## Calculated bulk modulus and band gap of crystals of three elements

For 10 crystals of three elements, the bulk modulus and band gap below were calculated with HSE06 in the unnamed code.

```
crystal          structure  bulk modulus (GPa)  band gap (eV)
Al4SbAs3             Pm-3m                  85           0.00
Lu4Se3S              Pm-3m                  95           0.00
Al4Sb3As             Pm-3m                  73           0.00
Y3InN                Pm-3m                  92           0.00
Ti4C3N               Pm-3m                 288           0.00
Ge3Sn3N8              Imm2                 218           1.85
MgCd3S4              P-43m                  59           2.65
CaGeO3    cubic perovskite                 206           2.81
KTaO3     cubic perovskite                 212           3.59
Mg3CdS4              P-43m                  59           3.77
```

Here the band gap does not follow the bulk modulus in any clear pattern.